Calculations with WC in SIESTA have now been completed for 8 crystals of space group Imm2, and the table presents the resulting minimum direct gaps. Prior to these calculations, the crystal structures had been relaxed with PBEsol. The mean atomic mass is given by the composition and is therefore independent of the calculations reported here.

\begin{tabular}{lrr}
\hline
crystal & minimum direct gap (eV) & mean atomic mass (u) \\
\hline
BaSrPdO3 & 0.58 & 63.23 \\
ZnCd2SeS2 & 1.22 & 72.22 \\
Na3LiAgBr2Cl3 & 3.12 & 44.99 \\
Al5SbAs2P2 & 0.98 & 46.85 \\
ZnCdHgTe3 & 0.41 & 126.86 \\
Si5Ge & 0.95 & 35.51 \\
Al2Ga3Sb3As2 & 0.33 & 77.83 \\
AlIn2As3 & 0.39 & 80.23 \\
\hline
\end{tabular}

A higher mean atomic mass is, for the most part, accompanied by a smaller minimum direct gap. ZnCd2SeS2 and Si5Ge form an exception: the higher mean atomic mass belongs to ZnCd2SeS2 (72.22 u, compared with 35.51 u), whereas its minimum direct gap (1.22 eV) is larger than that of Si5Ge (0.95 eV). Of the crystals in the table, Na3LiAgBr2Cl3 has the largest minimum direct gap, at 3.12 eV, and Al2Ga3Sb3As2 the smallest, at 0.33 eV.